### Density, volume per atom and band gap calculated for crystals that contain oxygen

The table summarizes the density, volume per atom and band gap computed for 16 crystals that contain oxygen, using the r2SCAN+D3(BJ) method as implemented in the unnamed plane-wave code.

```
crystal                    density (g/cm³)  volume per atom (Å³)  band gap (eV)
H4CN2O (P2_12_12)                     1.55                   8.1          6.006
Li2VO2F (C2/m)                        3.95                   8.1          0.000
MgCdH4O4 (C2/m)                       3.87                   8.8          3.141
TiSiO4 (Cmmm)                         4.29                   9.0          1.496
PH13C16O2 (P-1)                       1.48                   9.4          1.296
LaAl2BiO6 (I-42m)                     7.72                  10.7          3.064
CdH14C14N2Cl2O (P-1)                  1.83                  10.9          2.114
MgTiO3 (cubic perovskite)             3.65                  10.9          2.515
LaTi2AuO6 (P4/mmm)                    7.51                  11.7          1.469
MgZnO2 (Pmc2_1)                       4.33                  11.7          2.697
Lu2Si2O7 (P2_1/m)                     6.43                  12.2          5.735
LaScO3 (Pnma)                         5.83                  13.2          4.514
LaZr2CuO6 (P4/mmm)                    5.85                  13.6          1.177
La2O3 (P-3m1)                         6.66                  16.3          4.230
Ba2SrO3 (Cmcm)                        5.95                  19.1          3.062
YIO (P4/nmm)                          5.42                  23.7          3.908
```

The largest band gap is found for H4CN2O (6.006 eV), the smallest for Li2VO2F (0.000 eV). The volume per atom and the band gap of the listed crystals do not appear to be correlated in any clear way.